Here we have 7 crystals of space group Imm2 that contain oxygen, and for each of them the density and band gap as calculated with r2SCAN. The calculations were run in VASP.

```
crystal	density (g/cm³)	band gap (eV)
Zr2Si3O10	1.721	5.8
ZnAl2In2CdO8	6.000	2.3
Zn3Cd2O5	6.178	0.5
LiLaRu2O6	6.467	0.0
HfAl2Cu2SnO8	6.517	0.0
HfGa2Cu2SnO8	7.088	0.0
HfIn2Cu2SnO8	7.222	0.0
```

The highest density in the table belongs to HfIn2Cu2SnO8, at 7.222 g/cm³, and the lowest to Zr2Si3O10, at 1.721 g/cm³. The density and the band gap tend to run against each other. Where the density is higher, the band gap is mostly smaller. Grouping by whether they contain copper, we find a mean density of 6.942 g/cm³ for the 3 that do and 5.091 g/cm³ for those that do not. The series HfAl2Cu2SnO8 6.517 g/cm³, HfGa2Cu2SnO8 7.088 g/cm³, HfIn2Cu2SnO8 7.222 g/cm³ replaces one element by the next one down its group, and the density grows at every step.